**Computed ionisation energy, electron affinity and minimum direct gap for a set of films that contain cadmium**

We start with 11 films that contain cadmium. Their ionisation energy, electron affinity and minimum direct gap were calculated with PBE+D3(BJ) in GPAW 26.7.0, and the table shows the results. Before these calculations, the structures had been relaxed with another method, PBEsol.

| crystal | crystal structure | film | ionisation energy (eV) | electron affinity (eV) | minimum direct gap (eV) |
|---|---|---|---|---|---|
| CdSnBiSb(11-20) | R3m | 4.7 Å | 4.52 | 3.9 | 0.7 |
| Cd2AsBr(11-20) | P3m1 | 8.3 Å | 4.85 | 4.5 | 0.5 |
| CdTe(10-10) | wurtzite | 7.9 Å | 5.26 | 3.8 | 1.4 |
| ZnCdTeSe(11-20) | P3m1 | 8.5 Å | 5.44 | 3.8 | 1.6 |
| ZnCdSe2(11-20) | R3m | 10.3 Å | 5.63 | 4.1 | 1.5 |
| MgCdTe2(11-20) | P3m1 | 9.1 Å | 5.64 | 3.5 | 2.1 |
| Cd2SeS(11-20) | R3m | 4.2 Å | 5.79 | 3.6 | 2.2 |
| ZnCdSeS(11-20) | R3m | 8.0 Å | 5.84 | 4.0 | 1.9 |
| Cd4Se3S(10-10) | – | 15 Å, S at the surface | 5.85 | 4.7 | 1.2 |
| CdZnS2(11-20) | P3m1 | 7.9 Å | 6.12 | 3.9 | 2.2 |
| Na2CdSnS4(001) | I-42m | 16.4 Å | 6.20 | 5.6 | 0.6 |

A larger minimum direct gap and a smaller electron affinity tend to go together in these crystals, even if not every crystal fits the pattern. One exception is worth pointing out: ZnCdSeS(11-20) has a larger minimum direct gap than CdTe(10-10) (1.9 eV against 1.4 eV), but its electron affinity is larger, 4.0 eV compared with 3.8 eV.